For this report, 8 crystals that contain bromine were studied. Their band gaps, as calculated with r2SCAN in Quantum ESPRESSO, are shown in the table. A separate method, PBE+D3(BJ), was used to relax the crystal structures before these calculations were made. It should be said that the mean atomic mass is taken from the formula and not from the calculations.

| crystal | band gap (eV) | mean atomic mass (u) |
|---|---|---|
| BeBrCl (Pbam) | 6.155 | 41.5 |
| BeBr2 (Ibam) | 5.838 | 56.3 |
| ZrBr2Cl2 (P2) | 3.164 | 64.4 |
| CdHgBr2Cl2 (Pm) | 2.124 | 90.6 |
| CuBr (P6_3/mmc) | 0.927 | 71.7 |
| Rb5PBr2 (P4/mmm) | 0.701 | 77.3 |
| TiIrBr6 (C2) | 0.591 | 89.9 |
| WMoP2Br2 (P-6m2) | 0.000 | 83.6 |

- Crystals with a larger band gap mostly have a lower mean atomic mass, although this is a tendency and not a strict rule.
- CdHgBr2Cl2 and Rb5PBr2 go against this tendency. CdHgBr2Cl2 has the larger band gap of the two (2.124 eV against 0.701 eV), but its mean atomic mass (90.6 u) is higher than that of Rb5PBr2 (77.3 u).
- The 3 crystals that contain chlorine have a mean band gap of 3.814 eV, while the others have a mean band gap of 1.611 eV.